## Crystals of space group Im-3m: electron–phonon coupling constant, electron mean free path at 300 K, volume per atom and elastic constant C44

We calculate the electron–phonon coupling constant, electron mean free path at 300 K, volume per atom and elastic constant C44 of 7 crystals of space group Im-3m with PBEsol in the unnamed plane-wave code and collect the values in the table below.

```
crystal	electron–phonon coupling λ	electron mean free path at 300 K (nm)	volume per atom (Å³)	C44 (GPa)
Ti3Mo5	0.952	3	15.231	14.79
Ti3W5	0.807	4	15.495	63.31
V7Rh	0.718	4	12.898	27.51
V3Mo5	0.264	15	14.351	72.29
Ta3Mo5	0.236	19	16.059	80.89
Nb3W5	0.208	23	16.271	99.55
Ta3W5	0.192	24	16.270	101.07
```

In most pairs of crystals, the one with the larger volume per atom also has the higher elastic constant C44. Ti3Mo5 breaks the pattern relative to V7Rh. Its volume per atom is larger (15.231 Å³ against 12.898 Å³), and still its elastic constant C44 is lower (14.79 GPa against 27.51 GPa).

Of all entries, Nb3W5 reaches the largest volume per atom (16.271 Å³), while V7Rh stays at the smallest (12.898 Å³). Averaged over the 3 crystals that contain tungsten, the volume per atom is 16.012 Å³. The remaining crystals average 14.635 Å³.